For 9 films that contain oxygen, the table gives the work function and density of states near the Fermi level as obtained from RPBE calculations carried out with GPAW. These calculations start from structures relaxed with PBE, not with the method used for the properties themselves.

```json
[
  {"crystal": "V2SO3(100)", "crystal structure": "–", "film": "9 Å, S at the surface", "work function (eV)": 5.82, "DOS within 0.2 eV of the Fermi level (states/eV per atom)": 0.36},
  {"crystal": "VO2(100)", "crystal structure": "–", "film": "9 Å, O at the surface", "work function (eV)": 5.76, "DOS within 0.2 eV of the Fermi level (states/eV per atom)": 0.40},
  {"crystal": "Ti2TeO3(100)", "crystal structure": "–", "film": "9 Å, Te at the surface", "work function (eV)": 4.42, "DOS within 0.2 eV of the Fermi level (states/eV per atom)": 0.41},
  {"crystal": "V2SeO3(100)", "crystal structure": "–", "film": "9 Å, Se at the surface", "work function (eV)": 5.08, "DOS within 0.2 eV of the Fermi level (states/eV per atom)": 0.45},
  {"crystal": "V2O3(0001)", "crystal structure": "R-3c", "film": "9.6 Å", "work function (eV)": 3.13, "DOS within 0.2 eV of the Fermi level (states/eV per atom)": 0.50},
  {"crystal": "RuBiO3(11-20)", "crystal structure": "R3c", "film": "5.8 Å", "work function (eV)": 4.18, "DOS within 0.2 eV of the Fermi level (states/eV per atom)": 0.66},
  {"crystal": "BaZrO2(11-20)", "crystal structure": "R3m", "film": "3.7 Å", "work function (eV)": 2.05, "DOS within 0.2 eV of the Fermi level (states/eV per atom)": 0.67},
  {"crystal": "CuO(101)", "crystal structure": "P4_2/mmc", "film": "5.1 Å", "work function (eV)": 4.92, "DOS within 0.2 eV of the Fermi level (states/eV per atom)": 0.70},
  {"crystal": "IrO2(110)", "crystal structure": "rutile", "film": "9.6 Å", "work function (eV)": 5.96, "DOS within 0.2 eV of the Fermi level (states/eV per atom)": 0.70}
]
```

No clear trend links the work function to the density of states near the Fermi level among the entries listed. The largest work function in the table belongs to IrO2(110) (5.96 eV), the smallest to BaZrO2(11-20) (2.05 eV).